For 12 films that contain nickel, mean nearest-neighbour distance and work function were calculated with PBE in VASP 6.6.1. The table sums up what came out.

```
crystal         crystal structure                    film  mean nearest-neighbour distance (Å)  work function (eV)
NiPt3S4(110)                 Pmmm                   6.0 Å                               2.2263                5.49
NiPt(11-20)               WC type                   5.4 Å                               2.4943                5.04
NiCuRu2(101)                    –  8 Å, Cu at the surface                               2.4774                4.99
NiCu2(010)                   Immm                   3.6 Å                               2.4525                4.79
MnNi3(111)             Cu3Au type                   4.1 Å                               2.4541                4.70
Ni2SiGe(100)               Pmn2_1                  10.2 Å                               2.3002                4.67
TiCoNiSi6(100)               I4mm                   3.7 Å                               2.3583                4.67
NiCuAgSn(100)              Pmn2_1                   6.7 Å                               2.6694                4.58
CoNiCuSn(010)              P2_1/m                   6.4 Å                               2.5214                4.54
NiGe(010)                    Pnma                   5.1 Å                               2.3337                4.44
TiNiSi(100)                P4/nmm                   9.0 Å                               2.4082                4.23
LaNi2P2(100)               I4/mmm                   6.0 Å                               2.3747                3.86
```

NiCuAgSn(100) comes out on top for mean nearest-neighbour distance with 2.6694 Å, while NiPt3S4(110) sits at the bottom with 2.2263 Å. We could not find any clear link between mean nearest-neighbour distance and work function in these results.